## Crystals that contain titanium: Fermi velocity and density of states near the Fermi level

This table covers Fermi velocity and density of states near the Fermi level for 8 crystals that contain titanium. The numbers come from calculations. They were run in CP2K with LDA. The crystal structures were relaxed beforehand with r2SCAN. One column is not computed: the mean atomic mass. It is taken from the formula.

| crystal | mean Fermi velocity (×10⁵ m/s) | mean atomic mass (u) | DOS within 0.2 eV of the Fermi level (states/eV per atom) |
|---|---|---|---|
| TiCu (WC type) | 2.74 | 55.7 | 1.17 |
| Ti2AlCu (Pmmm) | 3.08 | 46.6 | 0.99 |
| TiAl (P4/mmm) | 3.61 | 37.4 | 0.93 |
| TiMoSiC (R3m) | 3.40 | 46.0 | 0.77 |
| TiAlAg2 (P4/mmm) | 4.53 | 72.6 | 0.76 |
| TiCrC2 (R-3m) | 2.75 | 31.0 | 0.51 |
| TiFe (CsCl type) | 3.75 | 51.9 | 0.34 |
| ZrTiC2 (R-3m) | 5.48 | 40.8 | 0.16 |

The density of states near the Fermi level tends to go against the Fermi velocity. Crystals whose Fermi velocity is higher mostly have a density of states near the Fermi level that is lower. An exception is TiAl compared with TiCrC2. Its Fermi velocity is higher: 3.61 ×10⁵ m/s versus 2.75 ×10⁵ m/s. Its density of states near the Fermi level is higher: 0.93 states/eV per atom versus 0.51 states/eV per atom. Averages help here. The 3 crystals that contain carbon reach a mean density of states near the Fermi level of 0.48 states/eV per atom. The rest give a mean of 0.84 states/eV per atom.